Computed density, Young's modulus, maximum zone-centre phonon frequency without LO shift and bulk modulus for a set of crystals that contain tin

Calculated values of density, Young's modulus, maximum zone-centre phonon frequency without LO shift and bulk modulus are given for 8 crystals that contain tin. All calculations were carried out in UPET 0.3.1 at the PET-OMat-S+D3(BJ) level.

```
crystal	density (g/cm³)	Young's modulus (GPa)	max. phonon at Γ, no LO shift (cm⁻¹)	bulk modulus (GPa)
Ge3Sn3N8 (Imm2)	6.949	292.1	805.33	186
HfSnSe3S (P3m1)	6.485	61.6	320.14	39
ZrHfSnSe6 (P3m1)	6.402	60.1	262.02	38
SiGeSnN4 (Cm)	6.232	388.6	813.69	220
TiSn2Se5S (P3m1)	5.549	49.9	320.86	35
Sn3Se4S2 (R3)	5.491	46.5	293.92	34
Sn3Se4S2 (Cm)	5.477	47.3	295.07	35
Si7SnC8 (Cm)	3.911	386.9	928.55	202
```

A broad positive relation between bulk modulus and Young's modulus is observed: a higher bulk modulus mostly goes with a higher Young's modulus. The mean bulk modulus is 36 GPa among the 5 crystals that contain selenium and 203 GPa among those that do not. The bulk moduli range from 34 GPa for Sn3Se4S2 (R3) to 220 GPa for SiGeSnN4.